Here I have collected static permittivity, shear modulus and bulk modulus for 6 crystals that contain nitrogen. All values were calculated with PBEsol, using the unnamed plane-wave code.

| crystal | structure | static relative permittivity | shear modulus (GPa) | bulk modulus (GPa) |
|---|---|---|---|---|
| Si6GeSn5N16 | P1 | 12 | 73.7 | 148.32 |
| Si3Ge3N8 | Cc | 9 | 107.5 | 198.88 |
| Si3Ge2SnN8 | Cc | 10 | 93.0 | 183.61 |
| Si3GeSn2N8 | Cc | 11 | 81.5 | 170.52 |
| Si3Sn3N8 | Cc | 13 | 66.0 | 152.59 |
| Sc2AlGaN4 | I-4 | 12 | 56.1 | 166.65 |

- There is a tendency for the shear modulus to go down as the static permittivity goes up, with some exceptions.
- Compare Si3Sn3N8 and Sc2AlGaN4: static permittivity 13 and 12, shear modulus 66.0 GPa and 56.1 GPa. Here the crystal with the higher static permittivity has the higher shear modulus, against the trend.
- Si3Sn3N8 has the highest static permittivity here, at 13, and Si3Ge3N8 the lowest, at 9.